**Computed mean nearest-neighbour distance and density in a set of crystals of space group Cc**

Calculations with PET-OMat-S in UPET gave the mean nearest-neighbour distance and density of 12 crystals of space group Cc, which are collected in the table. Not all of these crystals are known to be obtainable. Such calculations cannot decide this, and some exist only in calculation.

```
crystal   mean nearest-neighbour distance (Å)  density (g/cm³)
YZnSiN3                                 1.875             4.92
CdPbAsP                                 2.633             5.99
ZnInSiN3                                1.863             5.68
Ni2BC                                   1.769             6.97
Ga3AsP2                                 2.398             4.40
Au2SnS3                                 2.352             5.10
Al2S3                                   2.235             2.22
SiGe5N8                                 1.810             4.83
MgCd3Te4                                2.844             5.05
Ga3Sb2N                                 2.228             5.83
Au2PbS3                                 2.375             5.48
ZnCd2Se3                                2.555             5.28
```

The density does not follow the mean nearest-neighbour distance in any evident way here. Of all entries, Ni2BC has the highest density (6.97 g/cm³) and Al2S3 the lowest (2.22 g/cm³). The mean nearest-neighbour distance of Al2S3 is 2.235 Å and that of Ga3Sb2N is 2.228 Å, almost equal. Their density, however, differs clearly: 2.22 g/cm³ against 5.83 g/cm³. Averaged over the 3 crystals that contain sulfur, the density is 4.27 g/cm³, against 5.44 g/cm³ for the remaining crystals.